This table gives calculated band gaps for 8 crystals with the half-Heusler structure. The calculations used WC and were run in FLEUR. The geometries come from an earlier relaxation with PBEsol. Unlike the other columns, the mean atomic mass is derived from the formula rather than from the calculations.

| crystal | band gap (eV) | mean atomic mass (u) |
|---|---|---|
| CaAuAs | 0.00 | 103.99 |
| HoPtBi | 0.00 | 189.66 |
| HfCoAs | 0.00 | 104.12 |
| TiNiSn | 0.46 | 75.09 |
| HfPdSi | 0.71 | 104.33 |
| ZrPdSi | 0.79 | 75.24 |
| TiPdSi | 0.82 | 60.79 |
| LiZnP | 1.15 | 34.43 |

In the series TiPdSi 0.82 eV, ZrPdSi 0.79 eV, HfPdSi 0.71 eV, where one element is replaced by the next one down in the same group, the band gap falls at each step. Crystals with a larger band gap generally have a lower mean atomic mass. Compared with CaAuAs, HfPdSi has a larger band gap (0.71 eV versus 0.00 eV) but a higher mean atomic mass (104.33 u versus 103.99 u), contrary to the general pattern. For the 3 crystals that contain palladium, the mean band gap comes to 0.77 eV, whereas the other crystals average 0.32 eV.